Calculations with r2SCAN+SOC in the unnamed code supplied the formation energy, volume per atom and density shown below for 11 crystals that contain molybdenum. Mean atomic masses are derived from the formulae, not from the calculations.

| crystal | structure | formation energy (eV/atom) | volume per atom (Å³) | density (g/cm³) | mean atomic mass (u) |
|---|---|---|---|---|---|
| W3Mo | Cmmm | 0.007 | 15.86 | 16.953 | 162 |
| W5Mo3 | P4/mmm | 0.005 | 15.80 | 15.852 | 151 |
| TaWMo4 | Cmmm | -0.099 | 16.00 | 12.946 | 125 |
| RhIrMo6 | Pm-3 | -0.046 | 15.27 | 11.835 | 109 |
| Nb3Mo | Fm-3m | -0.058 | 17.27 | 9.006 | 94 |
| GaMo3 | Pm-3n | -0.188 | 15.07 | 9.853 | 89 |
| Ta5Mo3N8 | Amm2 | -0.879 | 10.39 | 13.037 | 82 |
| WMo3N4 | P-3m1 | -0.416 | 10.01 | 10.941 | 66 |
| ZrMo3N4 | Cmmm | -0.593 | 10.51 | 8.596 | 54 |
| ZrMoN2 | P-6m2 | -0.996 | 10.95 | 8.159 | 54 |
| TiMoN | Imma | -0.914 | 11.98 | 7.290 | 53 |

Crystals with a higher mean atomic mass tend to have a higher density as well, although the relation is not strict. Compared with Ta5Mo3N8, RhIrMo6 has the higher mean atomic mass (109 u against 82 u) and yet the lower density (11.835 g/cm³ against 13.037 g/cm³). The lower density of RhIrMo6 compared with Ta5Mo3N8, despite its heavier atoms, follows from its larger volume per atom: 15.27 Å³ as opposed to 10.39 Å³. Since density is mean atomic mass over volume per atom, the extra volume more than offsets the greater mass. A further exception is found in Nb3Mo and WMo3N4. Although the mean atomic mass of Nb3Mo is higher, at 94 u compared with 66 u, its density (9.006 g/cm³) is lower than that of WMo3N4 (10.941 g/cm³). Although the atoms of Nb3Mo are heavier, it is the less dense of the two because they take up more room, with a volume per atom of 17.27 Å³ against 10.01 Å³ for WMo3N4. Density is mean atomic mass divided by volume per atom, so this accounts for the difference. The density is highest for W3Mo and lowest for TiMoN, the two values being 16.953 g/cm³ and 7.290 g/cm³.